The table lists the change in volume per atom and distance to the site's neighbours of 11 point defects in crystals that contain oxygen, calculated with PET-OMAD-S in UPET.

| crystal | crystal structure | defect | change in volume (%) | mean distance to neighbours (Å) |
|---|---|---|---|---|
| BaTa2O6 | Pbam | 4.17% Cl | 3.9 | 2.5020 |
| BaReO3 | cubic perovskite | 12.5% Nb | 0.7 | 2.0022 |
| BaTiO3 | R3m | Sr-doped, cell of 35 atoms | -1.2 | 2.7886 |
| LiNbO3 | R3c | 12.5% Cu | 0.5 | 2.3592 |
| CaCuO2 | P4/mmm | 12.5% Ag | 1.9 | 2.0307 |
| Ta2O5 | Cmmm | 5% Se | 1.6 | 2.5761 |
| ZnO | R3m | 6.67% In | 2.7 | 2.1001 |
| AlCuSn2O6 | R3 | Zn-doped, cell of 40 atoms | 1.2 | 2.1050 |
| WO3 | P4/nmm | Te-doped, cell of 32 atoms | 0.2 | 1.9463 |
| RuO2 | P4_2/mnm | As-doped, cell of 24 atoms | 5.4 | 2.2375 |
| SiGeO4 | Cmmm | Al-doped, cell of 24 atoms | 2.0 | 1.8819 |

The change in volume per atom does not follow the distance to the site's neighbours in any clear way here. Mean distance to the site's neighbours: 2.4309 Å for the 3 crystals that contain barium, 2.1546 Å for the rest.